# Results for crystals of two elements: density and elastic constant C12

We calculated the density and elastic constant C12 of 21 crystals of two elements with PBE, running SIESTA, and the values are set out in the table below. The mean atomic mass was not a result of the calculations. It followed directly from the formula.

```
crystal	structure	density (g/cm³)	C12 (GPa)	mean atomic mass (u)
AuBi2	fluorite	11.3	53.6	204.98
LaPt2	cubic Laves	14.5	119.8	176.36
PtSb2	Pa-3	10.2	59.7	146.20
HfRu	CsCl type	13.5	114.5	139.78
Ir2P	antifluorite	15.8	130.8	138.47
ZrHf	R-3m	9.8	77.1	134.86
WAs	I4_1md	12.8	176.5	129.38
TaAs	I4_1md	12.0	153.6	127.94
PbS	rock salt	7.2	14.9	119.63
HfCo	CsCl type	12.5	120.0	118.71
CaLa	CsCl type	3.8	22.3	89.49
GaNi	CsCl type	8.5	155.2	64.21
Sn3N4	I-43d	6.4	59.6	58.88
NaGa3	Fm-3m	4.7	31.2	58.04
NbC	rock salt	7.7	121.5	52.46
Mg3In	Cu3Au type	3.4	28.4	46.93
ZnO	rock salt	6.8	144.9	40.69
Al3Cu	P-3m1	4.0	67.0	36.12
ZrH2	I4/mmm	5.6	93.7	31.08
Li3As	Cu3Au type	2.5	26.5	23.94
NaF	rock salt	2.7	19.8	20.99
```

The elastic constant C12 ranged from 14.9 GPa for PbS to 176.5 GPa for WAs. Where the density was higher, the elastic constant C12 was mostly higher too. One exception was HfRu: its density was higher than that of GaNi (13.5 g/cm³ against 8.5 g/cm³), yet its elastic constant C12, 114.5 GPa, was lower than the 155.2 GPa of GaNi.